Here we compare 10 crystals of space group R3m. We calculate their formation energy, volume per atom and density with PBEsol, using the unnamed code. The formula fixes the mean atomic mass, so no calculation enters it.

```json
[
  {"crystal": "HgO", "formation energy (eV/atom)": -0.23, "mean atomic mass (u)": 108.3, "volume per atom (Å³)": 17.2, "density (g/cm³)": 10.45},
  {"crystal": "GaIn3Sb3P", "formation energy (eV/atom)": -0.08, "mean atomic mass (u)": 101.3, "volume per atom (Å³)": 30.6, "density (g/cm³)": 5.50},
  {"crystal": "InSbAsN", "formation energy (eV/atom)": 0.32, "mean atomic mass (u)": 81.4, "volume per atom (Å³)": 24.4, "density (g/cm³)": 5.53},
  {"crystal": "K2Ga3In3", "formation energy (eV/atom)": 0.09, "mean atomic mass (u)": 79.0, "volume per atom (Å³)": 24.8, "density (g/cm³)": 5.29},
  {"crystal": "Ge9Sn", "formation energy (eV/atom)": 0.03, "mean atomic mass (u)": 77.2, "volume per atom (Å³)": 24.0, "density (g/cm³)": 5.34},
  {"crystal": "TiWMoC2", "formation energy (eV/atom)": -0.28, "mean atomic mass (u)": 70.3, "volume per atom (Å³)": 11.4, "density (g/cm³)": 10.22},
  {"crystal": "BaNb3O6", "formation energy (eV/atom)": -2.28, "mean atomic mass (u)": 51.2, "volume per atom (Å³)": 12.2, "density (g/cm³)": 7.00},
  {"crystal": "BaSrZr2O6", "formation energy (eV/atom)": -3.35, "mean atomic mass (u)": 50.3, "volume per atom (Å³)": 14.4, "density (g/cm³)": 5.81},
  {"crystal": "GaN", "formation energy (eV/atom)": -0.58, "mean atomic mass (u)": 41.9, "volume per atom (Å³)": 11.4, "density (g/cm³)": 6.11},
  {"crystal": "Mg5Zn3S8", "formation energy (eV/atom)": -1.14, "mean atomic mass (u)": 35.9, "volume per atom (Å³)": 16.8, "density (g/cm³)": 3.55}
]
```

Crystals with a larger volume per atom mostly have a higher formation energy as well. The tendency fails for BaSrZr2O6 against TiWMoC2: the volume per atom of BaSrZr2O6 is larger (14.4 Å³ versus 11.4 Å³), and still its formation energy is lower (-3.35 eV/atom versus -0.28 eV/atom).

Likewise, GaIn3Sb3P has a larger volume per atom than InSbAsN (30.6 Å³ against 24.4 Å³), and still its formation energy of -0.08 eV/atom is lower than the 0.32 eV/atom we compute for InSbAsN. The formation energy is highest for InSbAsN and lowest for BaSrZr2O6: 0.32 eV/atom against -3.35 eV/atom.